### Band gap and mean nearest-neighbour distance for a set of crystals of space group P-4m2

Below are band gap and mean nearest-neighbour distance of 7 crystals of space group P-4m2, calculated with MS-PBEl using VASP 6.6.1.

```
crystal     band gap (eV)  mean nearest-neighbour distance (Å)
Ga2SbP               0.33                                 2.48
ZrTiNi2Ge2           0.65                                 2.47
Cd2TeSe              0.74                                 2.73
MnCdTe2              0.76                                 2.78
Nb2Co2SiGe           1.08                                 2.43
Be2TeSe              2.28                                 2.32
Mg2TeSe              2.55                                 2.67
```

Band gap ranges from 0.33 eV for Ga2SbP up to 2.55 eV for Mg2TeSe. Mean nearest-neighbour distance does not follow band gap in any clear way here. The 3 crystals that contain selenium have a mean band gap of 1.86 eV, the others one of 0.71 eV.